**Crystals of space group C2 that contain selenium: effective electron mass, effective hole mass and band gap**

The 11 crystals of space group C2 that contain selenium in the table come with their effective electron mass, effective hole mass and band gap. These are PBE results from GPAW.

| crystal | electron mass (mₑ) | hole mass (mₑ) | band gap (eV) |
|---|---|---|---|
| Si2SeS3 | 0.547 | 1.327 | 2.8 |
| Si2Se3S | 0.570 | 1.054 | 2.4 |
| Al2Ag2TeSe3 | 0.119 | 0.312 | 1.0 |
| ZnHg2Se3 | 0.469 | 1.054 | 1.0 |
| Al2Cu2Se3S | 0.137 | 0.431 | 1.0 |
| Al2Cu2TeSe3 | 0.109 | 0.299 | 0.8 |
| In2CdTe2Se2 | 0.105 | 0.193 | 0.7 |
| HfAg4SnPb2Se8 | 0.609 | 0.748 | 0.7 |
| TeSe5 | 0.182 | 0.328 | 0.7 |
| MgTi2Hg3Se8 | 0.501 | 1.144 | 0.6 |
| GaAgSeS | 0.084 | 0.230 | 0.5 |

The largest effective electron mass in the table belongs to HfAg4SnPb2Se8, at 0.609 mₑ. The smallest belongs to GaAgSeS, at 0.084 mₑ. In this table, effective electron mass and effective hole mass tend to rise together.

The tendency does not hold for HfAg4SnPb2Se8 compared with MgTi2Hg3Se8. HfAg4SnPb2Se8 has the larger effective electron mass, 0.609 mₑ against 0.501 mₑ. Its effective hole mass of 0.748 mₑ is still smaller than the 1.144 mₑ of MgTi2Hg3Se8. The mean effective electron mass is 0.129 mₑ for the 4 crystals that contain tellurium. It is 0.417 mₑ for all other entries.